# Calculated effective hole mass, band gap and effective electron mass for crystals that contain selenium

I calculated the effective hole mass, band gap and effective electron mass of 7 crystals that contain selenium with HLE17 in VASP, and the table below lists the results. The geometries come from an earlier relaxation with PBEsol. Mean atomic masses follow from the formulas and are given here only for comparison.

| crystal | structure | hole mass (mₑ) | band gap (eV) | mean atomic mass (u) | electron mass (mₑ) |
|---|---|---|---|---|---|
| MgZn3Se2S2 | Cmm2 | 0.53 | 2.9 | 55.31 | 0.2 |
| Zn3SnSe2S2 | Cmm2 | 0.91 | 1.2 | 67.11 | 0.3 |
| AlCdSbSe | R3m | 0.24 | 1.2 | 85.03 | 0.1 |
| Zn3CdSe2S2 | Cmm2 | 0.47 | 2.3 | 66.33 | 0.2 |
| AlHgSbSe | R3m | 0.18 | 0.5 | 107.08 | 0.1 |
| ZnAlSbSe | R3m | 0.25 | 0.9 | 73.27 | 0.2 |
| Zn3PbSe2S2 | Cmm2 | 1.02 | 1.7 | 78.18 | 0.3 |

On the whole, the effective hole mass is larger where the effective electron mass is larger. Zn3PbSe2S2 has the largest effective hole mass in the table, 1.02 mₑ, and AlHgSbSe the smallest, 0.18 mₑ.